Comparing crystals of space group I4/mmm by electronic permittivity, volume per atom, minimum optical phonon frequency and density

Each row of the table is one of 12 crystals of space group I4/mmm, with its electronic permittivity, volume per atom, minimum optical phonon frequency and density as obtained from r2SCAN calculations in the unnamed plane-wave code.

```json
[
  {"crystal": "K2Na3I5", "electronic relative permittivity": 3.0, "volume per atom (Å³)": 38.4, "min. optical phonon at Γ (cm⁻¹)": 22.54, "density (g/cm³)": 3.4},
  {"crystal": "K2Na3Br5", "electronic relative permittivity": 2.6, "volume per atom (Å³)": 30.6, "min. optical phonon at Γ (cm⁻¹)": 29.15, "density (g/cm³)": 3.0},
  {"crystal": "Ba2HfS4", "electronic relative permittivity": 6.1, "volume per atom (Å³)": 27.6, "min. optical phonon at Γ (cm⁻¹)": 57.72, "density (g/cm³)": 5.0},
  {"crystal": "Ca4As2O", "electronic relative permittivity": 6.9, "volume per atom (Å³)": 22.6, "min. optical phonon at Γ (cm⁻¹)": 107.30, "density (g/cm³)": 3.4},
  {"crystal": "Th2TeN2", "electronic relative permittivity": 8.5, "volume per atom (Å³)": 22.2, "min. optical phonon at Γ (cm⁻¹)": 60.66, "density (g/cm³)": 9.3},
  {"crystal": "Th2SeN2", "electronic relative permittivity": 7.8, "volume per atom (Å³)": 20.6, "min. optical phonon at Γ (cm⁻¹)": 51.88, "density (g/cm³)": 9.2},
  {"crystal": "Th2SN2", "electronic relative permittivity": 7.4, "volume per atom (Å³)": 19.8, "min. optical phonon at Γ (cm⁻¹)": 40.75, "density (g/cm³)": 8.8},
  {"crystal": "K2Na3F5", "electronic relative permittivity": 1.9, "volume per atom (Å³)": 15.2, "min. optical phonon at Γ (cm⁻¹)": 57.35, "density (g/cm³)": 2.7},
  {"crystal": "Ba2GeO4", "electronic relative permittivity": 4.1, "volume per atom (Å³)": 14.9, "min. optical phonon at Γ (cm⁻¹)": 104.20, "density (g/cm³)": 6.6},
  {"crystal": "SiPb2O4", "electronic relative permittivity": 6.0, "volume per atom (Å³)": 13.0, "min. optical phonon at Γ (cm⁻¹)": -89.55, "density (g/cm³)": 9.2},
  {"crystal": "Sr2SiO4", "electronic relative permittivity": 3.5, "volume per atom (Å³)": 12.0, "min. optical phonon at Γ (cm⁻¹)": 149.12, "density (g/cm³)": 5.3},
  {"crystal": "Cd2SiO4", "electronic relative permittivity": 4.4, "volume per atom (Å³)": 10.4, "min. optical phonon at Γ (cm⁻¹)": 101.60, "density (g/cm³)": 7.2}
]
```

The density mostly follows the electronic permittivity, so that a higher electronic permittivity tends to come with a higher density. One exception is Ca4As2O compared with Ba2GeO4: its electronic permittivity is higher, 6.9 against 4.1, but its density of 3.4 g/cm³ is lower than the 6.6 g/cm³ of Ba2GeO4. Looking at the electronic permittivity column, Th2TeN2 comes out on top with 8.5 and K2Na3F5 at the bottom with 1.9. A steady rise in the electronic permittivity is seen in the series Th2SN2 7.4, Th2SeN2 7.8, Th2TeN2 8.5, where one element is replaced by the next one down its group.

The phonon table lists imaginary frequencies as negative numbers. Any negative value therefore indicates that the structure, as it stands, is not stable.